The table lists the calculated formation energy, degree of spin polarisation near the Fermi level, mean nearest-neighbour distance and maximum atomic spin moment of 9 crystals that contain chromium. All values were obtained with r2SCAN in VASP.

```
crystal	structure	formation energy (eV/atom)	degree of spin polarisation (%)	mean nearest-neighbour distance (Å)	max. spin moment of an atom (μB)
V4CrN5	I4/m	-1.10	21.53	2.01	2.6
Ca2Cr2O5	P4/mmm	-2.62	99.93	2.05	2.8
Ti4CrN5	I4/m	-1.73	9.52	2.09	2.6
TiTa2Cr2C5	I4/mmm	-0.45	58.71	2.10	2.5
HfTiCrN3	Imm2	-1.58	25.64	2.12	2.8
ZrCr2MoN4	P3m1	-0.80	15.40	2.14	2.8
Nb2CrCN2	Imm2	-0.85	23.26	2.15	2.7
CrAl2FeCo4	R-3m	-0.31	53.45	2.44	2.9
Li2CrSe2	P-4m2	-1.03	100.00	2.55	3.8
```

With 3.8 μB, Li2CrSe2 has the largest maximum atomic spin moment of all crystals in the table, whereas the maximum atomic spin moment of TiTa2Cr2C5 is smallest, at 2.5 μB. Where the maximum atomic spin moment is larger, the mean nearest-neighbour distance is mostly larger too. This trend is not followed by Ca2Cr2O5 and TiTa2Cr2C5. For Ca2Cr2O5, the maximum atomic spin moment is 2.8 μB and the mean nearest-neighbour distance is 2.05 Å, while for TiTa2Cr2C5 they are 2.5 μB and 2.10 Å. Thus the maximum atomic spin moment of Ca2Cr2O5 is larger, but its mean nearest-neighbour distance is smaller. A further exception is found for HfTiCrN3 and Nb2CrCN2: HfTiCrN3 has the larger maximum atomic spin moment of the two (2.8 μB against 2.7 μB), yet its mean nearest-neighbour distance (2.12 Å) is smaller than that of Nb2CrCN2 (2.15 Å).